A table of density, maximum atomic spin moment, degree of spin polarisation near the Fermi level and density of states near the Fermi level for crystals of two elements

For this exercise we take 6 crystals of two elements and tabulate their density, maximum atomic spin moment, degree of spin polarisation near the Fermi level and density of states near the Fermi level, values that were calculated with RPBE using VASP.

| crystal | density (g/cm³) | max. spin moment of an atom (μB) | degree of spin polarisation (%) | DOS within 0.2 eV of the Fermi level (states/eV per atom) |
|---|---|---|---|---|
| MnZn (CsCl type) | 7.1 | 3.151 | 19 | 0.677 |
| CoRh (P4/mmm) | 10.4 | 1.806 | 31 | 1.294 |
| ScNi5 (P6/mmm) | 7.0 | 0.413 | 40 | 0.969 |
| AlCo (R-3m) | 5.6 | 0.808 | 48 | 0.892 |
| MnFe3 (P4/mmm) | 8.0 | 2.199 | 50 | 1.099 |
| VO2 (P4_2/mnm) | 4.5 | 1.080 | 99 | 0.534 |

The density of states near the Fermi level and the density tend to rise together: where the density of states near the Fermi level is higher, the density is usually higher too. One exception is ScNi5 compared with MnZn. Its density of states near the Fermi level of 0.969 states/eV per atom exceeds the 0.677 states/eV per atom of MnZn, while its density of 7.0 g/cm³ is lower than the 7.1 g/cm³ of MnZn.